Computed density and volume per atom across crystals of two elements

Calculations with BLYP+D3 in VASP provided the density and volume per atom of 13 crystals of two elements, which are summarized in the table below. The mean atomic mass requires no calculation of the crystal. It is obtained from the formula alone.

| crystal | structure | density (g/cm³) | mean atomic mass (u) | volume per atom (Å³) |
|---|---|---|---|---|
| BeTe | zinc blende | 4.960 | 68 | 22.9 |
| HfO2 | P2_1/c | 9.949 | 70 | 11.7 |
| TlF | Fmmm | 6.652 | 112 | 27.9 |
| SiC | zinc blende | 3.144 | 20 | 10.6 |
| YSb | rock salt | 5.731 | 105 | 30.5 |
| ZrO2 | Pca2_1 | 5.829 | 41 | 11.7 |
| InTe | rock salt | 6.153 | 121 | 32.7 |
| CdO | rock salt | 7.604 | 64 | 14.0 |
| GaAs | zinc blende | 4.989 | 72 | 24.1 |
| BaS | rock salt | 4.168 | 85 | 33.7 |
| HfSi2 | Cmcm | 7.934 | 78 | 16.4 |
| TaS2 | CdI2 type | 6.762 | 82 | 20.1 |
| HfO2 | rutile | 9.138 | 70 | 12.8 |

There is a general tendency for the mean atomic mass to be higher in crystals whose volume per atom is larger. An exception is found in CdO and HfO2 (P2_1/c). The volume per atom is 14.0 Å³ for CdO and 11.7 Å³ for HfO2 (P2_1/c), so CdO has the larger volume per atom, while its mean atomic mass, 64 u, is lower than that of HfO2 (P2_1/c), 70 u. Among these crystals, BaS has the largest volume per atom (33.7 Å³), while SiC has the smallest (10.6 Å³).